# The width of the top valence band, density and minimum direct gap of crystals of two elements

This table gives calculated width of the top valence band, density and minimum direct gap for 10 crystals of two elements. The method is PBEsol, and the program is the unnamed code.

```
crystal	structure	top valence band width (eV)	density (g/cm³)	minimum direct gap (eV)
AgCl	CsCl type	1.83	6.4	2.27
PbSe	rock salt	3.32	8.4	0.17
CaF2	Pmc2_1	0.67	3.1	6.73
SiO2	P3_221	0.57	2.6	6.03
TlCl	CsCl type	2.23	7.4	1.79
GaN	P4_2/mnm	1.95	5.8	1.88
MgI2	CdI2 type	1.70	4.9	3.69
LaBr3	ReO3 type	0.56	3.2	3.59
SnBr2	fluorite	1.51	5.0	2.64
WS2	2H-MoS2 type	2.05	8.3	1.92
```

The density and the width of the top valence band tend to rise together: a higher density usually comes with a larger width of the top valence band. The tendency does not hold for AgCl and GaN. The density of AgCl is higher (6.4 g/cm³ against 5.8 g/cm³), but its width of the top valence band is smaller (1.83 eV against 1.95 eV). PbSe has the highest density in the table, 8.4 g/cm³, and SiO2 has the lowest, at 2.6 g/cm³.